We calculated the formation energy, mean nearest-neighbour distance and density of 7 crystals that contain silver with PET-MAD-S 1.6, using UPET 0.3.1. The table collects the results. The column with the mean atomic mass needs no calculation. The formula fixes it.

| crystal | structure | formation energy (eV/atom) | mean atomic mass (u) | mean nearest-neighbour distance (Å) | density (g/cm³) |
|---|---|---|---|---|---|
| AgSb3 | Cu3Au type | 0.3754 | 118.3 | 3.2870 | 7.82 |
| Ag3Sn | P6_3/mmc | 0.0282 | 110.6 | 2.9562 | 9.72 |
| Cs2AgSbCl6 | Fm-3m | -1.5298 | 70.8 | 2.8884 | 3.83 |
| AgAu3 | Pmmn | -0.0095 | 174.7 | 2.8969 | 16.32 |
| Al4Ag | C2/m | 0.0003 | 43.2 | 2.8146 | 4.44 |
| AgAuPt2 | P2/m | -0.0262 | 173.8 | 2.7900 | 17.82 |
| CsAgCl2 | Cmcm | -1.4778 | 77.9 | 2.8021 | 4.31 |

The mean nearest-neighbour distance ranges from 2.7900 Å for AgAuPt2 up to 3.2870 Å for AgSb3. Crystals with a larger mean nearest-neighbour distance mostly have a higher formation energy too.

Compare Cs2AgSbCl6 and AgAuPt2. The mean nearest-neighbour distance of Cs2AgSbCl6 is larger, 2.8884 Å against 2.7900 Å, but its formation energy is lower: -1.5298 eV/atom against -0.0262 eV/atom. AgAuPt2 (mean nearest-neighbour distance 2.7900 Å) and CsAgCl2 (mean nearest-neighbour distance 2.8021 Å) are nearly level in mean nearest-neighbour distance. In formation energy they differ clearly, -0.0262 eV/atom against -1.4778 eV/atom.